A table of band gaps for crystals of space group I-4m2

This table collects calculated band gaps for 7 crystals of space group I-4m2, obtained with HSE06@PBE in GPAW. The calculations used crystal structures that had been relaxed beforehand with PBE. The column for mean atomic mass follows from the formula of each crystal and does not depend on the calculations.

| crystal | mean atomic mass (u) | band gap (eV) |
|---|---|---|
| ZnCd2Te3 | 112 | 1.4 |
| GaTlF4 | 58 | 5.5 |
| Hf2SiSnO8 | 53 | 5.1 |
| AlGa2P3 | 43 | 2.3 |
| RbGaF4 | 39 | 7.6 |
| LaNbSi2O8 | 35 | 4.3 |
| NaAlH4 | 9 | 3.2 |

RbGaF4 has the largest band gap in the table, 7.6 eV, and ZnCd2Te3 has the smallest, 1.4 eV. No clear connection between the band gap and the mean atomic mass can be seen in this table.